Computed densities of states near the Fermi level for crystals with the rock-salt structure

For 6 crystals with the rock-salt structure, we calculate the densities of states near the Fermi level with PBE, running the calculations in PySCF, and collect the results in the table below. All calculations start from crystal structures that LDA has already relaxed. The mean atomic mass is simple arithmetic on the formula, not an output of the calculations.

\begin{tabular}{lrr}
\hline
crystal & mean atomic mass (u) & DOS within 0.2 eV of the Fermi level (states/eV per atom) \\
\hline
ErAs & 121.09 & 8.0 \\
DyAs & 118.71 & 3.2 \\
TbAs & 116.93 & 1.0 \\
LaSe & 108.94 & 0.5 \\
HfC & 95.25 & 0.1 \\
GdN & 85.63 & 0.1 \\
\hline
\end{tabular}

The mean density of states near the Fermi level reaches 4.1 states/eV per atom in the 3 crystals that contain arsenic and 0.2 states/eV per atom in the remaining crystals. Where the density of states near the Fermi level is higher, the mean atomic mass tends to be higher too.